# Work function and density of states near the Fermi level of films that contain niobium

For 14 films that contain niobium, the work function and density of states near the Fermi level were calculated with PBE using SIESTA 5.4.2, and the results are collected in the table below. The crystal structures were relaxed beforehand with PBEsol, a different method from the one used for the values here.

<table>
<tr><th>crystal</th><th>crystal structure</th><th>film</th><th>work function (eV)</th><th>DOS within 0.2 eV of the Fermi level (states/eV per atom)</th></tr>
<tr><td>TaNb(100)</td><td>Cmmm</td><td>8.2 Å</td><td>3.013</td><td>0.854</td></tr>
<tr><td>Hf2NbN3(001)</td><td>Immm</td><td>9.5 Å</td><td>3.039</td><td>0.511</td></tr>
<tr><td>Nb3B2(100)</td><td>P4/mbm</td><td>6.2 Å</td><td>3.446</td><td>0.828</td></tr>
<tr><td>NbWMo(100)</td><td>Fmm2</td><td>4.8 Å</td><td>3.446</td><td>1.407</td></tr>
<tr><td>Nb3VN4(11-20)</td><td>P-6m2</td><td>4.4 Å</td><td>3.522</td><td>0.729</td></tr>
<tr><td>TaNbN2(11-20)</td><td>P-6m2</td><td>4.4 Å</td><td>3.553</td><td>0.806</td></tr>
<tr><td>NbN(11-20)</td><td>NiAs type</td><td>4.4 Å</td><td>3.624</td><td>0.767</td></tr>
<tr><td>NbVN2(11-20)</td><td>P3m1</td><td>9.2 Å</td><td>3.630</td><td>0.714</td></tr>
<tr><td>TaNb3N4(11-20)</td><td>P-6m2</td><td>7.4 Å</td><td>3.657</td><td>0.497</td></tr>
<tr><td>NbGa3(100)</td><td>I4/mmm</td><td>3.8 Å</td><td>3.719</td><td>0.888</td></tr>
<tr><td>TaNbC2(10-10)</td><td>R-3m</td><td>5.4 Å</td><td>3.809</td><td>0.373</td></tr>
<tr><td>NbMo(010)</td><td>Cmmm</td><td>18.2 Å</td><td>4.137</td><td>0.759</td></tr>
<tr><td>NbPt2(010)</td><td>Immm</td><td>5.9 Å</td><td>4.214</td><td>1.121</td></tr>
<tr><td>NbVS4(010)</td><td>Cmmm</td><td>4.1 Å</td><td>5.350</td><td>1.275</td></tr>
</table>

At 1.407 states/eV per atom, the density of states near the Fermi level of NbWMo(100) exceeds that of every other entry, and at 0.373 states/eV per atom, the density of states near the Fermi level of TaNbC2(10-10) is below all the rest. No clear relationship between the work function and the density of states near the Fermi level emerges from this table. The 6 crystals that contain nitrogen have a mean density of states near the Fermi level of 0.671 states/eV per atom, against 0.938 states/eV per atom for the rest.